Calculated longitudinal speed of sound and maximum zone-centre phonon frequency without LO shift for crystals that contain magnesium

This table holds calculated values of the longitudinal speed of sound and maximum zone-centre phonon frequency without LO shift for 14 crystals that contain magnesium. The calculations were done in UPET 0.3.1 at the PET-MAD-S 1.6 level.

| crystal | longitudinal speed of sound (km/s) | max. phonon at Γ, no LO shift (cm⁻¹) |
|---|---|---|
| MgZnHF3 (Cmcm) | 6.22 | 1625 |
| MgSnN2 (P3m1) | 6.48 | 685 |
| MgSiAsP (R3m) | 5.48 | 475 |
| Mg5Te4S (R3m) | 3.99 | 369 |
| MgCu4S5 (I-4) | 5.14 | 349 |
| MgZn3HgSe5 (R3m) | 3.92 | 321 |
| Mg10Al3Tl (Cm) | 5.17 | 316 |
| Mg3Zn3Te5Se (P3m1) | 3.75 | 309 |
| MgZn4Te5 (I-4m2) | 3.74 | 301 |
| Mg2Si (antifluorite) | 7.95 | 283 |
| MgSnBi2 (R3m) | 2.59 | 269 |
| MgPtSe2 (C2/m) | 3.75 | 256 |
| MgAg2 (cubic Laves) | 3.90 | 252 |
| MgPbTeSe (R3m) | 3.46 | 204 |

MgZnHF3 has the highest maximum zone-centre phonon frequency without LO shift of the table, 1625 cm⁻¹. At the other end is MgPbTeSe, with 204 cm⁻¹. Crystals with a higher longitudinal speed of sound mostly have a higher maximum zone-centre phonon frequency without LO shift as well, although this is a tendency rather than a strict rule. Not every pair follows this. Although Mg2Si has a higher longitudinal speed of sound than Mg5Te4S (7.95 km/s against 3.99 km/s), its maximum zone-centre phonon frequency without LO shift is lower (283 cm⁻¹ against 369 cm⁻¹). MgAg2 and MgZn4Te5 form a further exception. The longitudinal speed of sound of MgAg2 is higher (3.90 km/s against 3.74 km/s for MgZn4Te5), while the maximum zone-centre phonon frequency without LO shift of MgAg2 is lower, with 252 cm⁻¹ against 301 cm⁻¹.

Whether every one of these crystals can be made is not something these calculations can answer. Some exist only as calculated structures.